# Crystals that contain lutetium: band gaps

Calculated values of band gaps for 7 crystals that contain lutetium follow. Method: PBEsol. Program: SIESTA 5.4.2. Structures had been relaxed with LDA before these calculations. Mean atomic mass is derived from composition and is not a calculated result.

| crystal | band gap (eV) | mean atomic mass (u) |
|---|---|---|
| Lu3In2P5 (C2/m) | 0.0 | 91 |
| Lu2GaBiO6 (P-6m2) | 1.4 | 72 |
| LaLuN2 (P4/mmm) | 0.0 | 85 |
| Lu2GaInO6 (P-6m2) | 2.1 | 63 |
| Lu3In2N5 (C2/m) | 1.3 | 82 |
| LuNbO4 (P-4m2) | 1.2 | 55 |
| Lu3In2As5 (C2/m) | 0.0 | 113 |

A larger band gap tends to go with a lower mean atomic mass. Lu2GaBiO6 and LuNbO4 run against the tendency. Lu2GaBiO6 has the larger band gap, 1.4 eV against 1.2 eV, yet the higher mean atomic mass, 72 u against 55 u. Mean band gap: 1.6 eV for the 3 crystals that contain oxygen, 0.3 eV for the rest.